### Formation energy, density and mean nearest-neighbour distance across crystals that contain tin

I ran 9 crystals that contain tin through MACE at the MACE-MPA-0 level. The table gives their formation energy, density and mean nearest-neighbour distance. The mean atomic mass only depends on the formula. It isn't one of the calculated values.

| crystal | formation energy (eV/atom) | density (g/cm³) | mean nearest-neighbour distance (Å) | mean atomic mass (u) |
|---|---|---|---|---|
| CsRbSnBr6 (F-43m) | -1.41 | 3.911 | 2.94 | 90.7 |
| GeSnSb2Te5 (Cm) | -0.14 | 5.872 | 2.91 | 119.2 |
| Ge5Sn2Pb3 (C2) | 0.16 | 6.607 | 2.69 | 122.2 |
| SrSnS3 (P6_3mc) | -0.92 | 3.792 | 2.66 | 60.5 |
| ReSnS4 (Imma) | -0.31 | 5.494 | 2.44 | 72.2 |
| CdSn2O5 (Cmcm) | -1.62 | 6.097 | 2.07 | 53.7 |
| LiInSnO4 (Pmc2_1) | -1.72 | 5.972 | 2.06 | 43.5 |
| ScInSiSnO7 (P1) | -2.47 | 4.688 | 1.84 | 38.1 |
| SnSiO4 (P6_3) | -2.19 | 2.953 | 1.68 | 35.1 |

For mean nearest-neighbour distance, CsRbSnBr6 is at the top with 2.94 Å. SnSiO4 is at the bottom with 1.68 Å. Mean atomic mass and mean nearest-neighbour distance tend to go together. Where the mean atomic mass is higher, the mean nearest-neighbour distance is usually larger too. The trend breaks for Ge5Sn2Pb3 and CsRbSnBr6. Their mean atomic masses are 122.2 u and 90.7 u, their mean nearest-neighbour distances 2.69 Å and 2.94 Å. So Ge5Sn2Pb3 has the higher mean atomic mass but a smaller mean nearest-neighbour distance.